The table lists lattice parameter b and mean nearest-neighbour distance for 13 crystals of space group Cmme, calculated with EAM in LAMMPS.

```
crystal  b (Å)  mean nearest-neighbour distance (Å)
AgW      4.585                                2.744
TiW      4.577                                2.744
W2Mo     4.472                                2.737
WMo      4.469                                2.736
TaWMo4   4.488                                2.736
AgMo     4.575                                2.730
WMo3     4.463                                2.730
TiMo     4.574                                2.730
AuPt     4.783                                2.729
FeMo     4.298                                2.532
CoCu     4.158                                2.453
FeCo     4.011                                2.449
Fe2Ni    3.911                                2.435
```

A larger lattice parameter b generally goes with a larger mean nearest-neighbour distance here, though not in every case. Not every pair fits. Although the lattice parameter b of AuPt is larger than that of W2Mo (4.783 Å, 4.472 Å), its mean nearest-neighbour distance, 2.729 Å, is smaller than the 2.737 Å of W2Mo.